# Mean nearest-neighbour distance, formation energy and band gap across crystals of space group P1

Let's start with the table. It has 13 crystals of space group P1, and the mean nearest-neighbour distance, formation energy and band gap for each come from calculations with PBEsol in VASP.

| crystal | mean nearest-neighbour distance (Å) | formation energy (eV/atom) | band gap (eV) |
|---|---|---|---|
| Zn3Al6In | 2.756 | 0.0748 | 0.00 |
| Cd4HgTe4Se | 2.731 | −0.3560 | 0.27 |
| HfSn3Se8 | 2.682 | −0.4423 | 0.00 |
| Cs3P2Br4Cl5 | 2.631 | −1.2455 | 1.72 |
| K4Se3S3 | 2.587 | −0.7846 | 0.87 |
| Al3Pd2Pt2Ge | 2.581 | −0.8514 | 0.00 |
| Al2GaAs2P | 2.407 | −0.4229 | 1.27 |
| In4Cu4Te3SeS4 | 2.391 | −0.3418 | 0.00 |
| Ta3Nb3P2N4 | 2.261 | −0.9432 | 0.00 |
| Rb8SiGeO8 | 2.168 | −1.8576 | 2.53 |
| TaNb5O15 | 1.921 | −2.7533 | 2.66 |
| AlGa3Pb2O8 | 1.879 | −1.9319 | 3.55 |
| BaSrCd2As4O14 | 1.834 | −1.7284 | 2.52 |

Among these crystals, Zn3Al6In has the largest mean nearest-neighbour distance, 2.756 Å, while BaSrCd2As4O14 has the smallest, 1.834 Å. Now compare formation energy with mean nearest-neighbour distance: crystals with a higher formation energy mostly have a larger mean nearest-neighbour distance too. If you compare In4Cu4Te3SeS4 with Cs3P2Br4Cl5, it goes against the trend. In4Cu4Te3SeS4 has the higher formation energy (−0.3418 eV/atom against −1.2455 eV/atom), and still its mean nearest-neighbour distance (2.391 Å) is smaller than that of Cs3P2Br4Cl5 (2.631 Å).

Band gaps calculated with PBEsol are usually smaller than measured ones.